Computed effective hole mass, effective electron mass and lattice parameter a for crystals of space group Pm that contain nitrogen

This memo covers 8 crystals of space group Pm that contain nitrogen. Their effective hole mass, effective electron mass and lattice parameter a come from LAK calculations run in VASP and are given in the table that follows.

```
crystal     hole mass (mₑ)  electron mass (mₑ)  a (Å)
AlIn3N4              0.331                 0.1  5.605
AlGa2BN4             0.604                 0.3  4.920
ZnGa2SnN4            0.421                 0.1  5.405
GaIn2BN4             0.319                 0.2  5.153
Ga2InBN4             0.459                 0.2  5.137
ScZnAlSnN4           0.592                 0.2  5.378
Sc2ZnSnN4            2.368                 0.2  5.434
ScGa2BN4             0.476                 0.3  5.056
```

Sorting by effective electron mass and by lattice parameter a gives broadly opposite orders, since crystals with a larger effective electron mass tend to have a smaller lattice parameter a. When Sc2ZnSnN4 and ZnGa2SnN4 are compared, the tendency is reversed: Sc2ZnSnN4 has the larger effective electron mass, 0.2 mₑ against 0.1 mₑ, yet its lattice parameter a is larger, 5.434 Å against 5.405 Å. The lattice parameter a spans a range from 4.920 Å for AlGa2BN4 up to 5.605 Å for AlIn3N4. For the 4 crystals that contain boron, the mean lattice parameter a comes to 5.066 Å. For all others it comes to 5.456 Å. Keep in mind that these calculations say nothing about whether every crystal listed can actually be made. Some are known only on paper.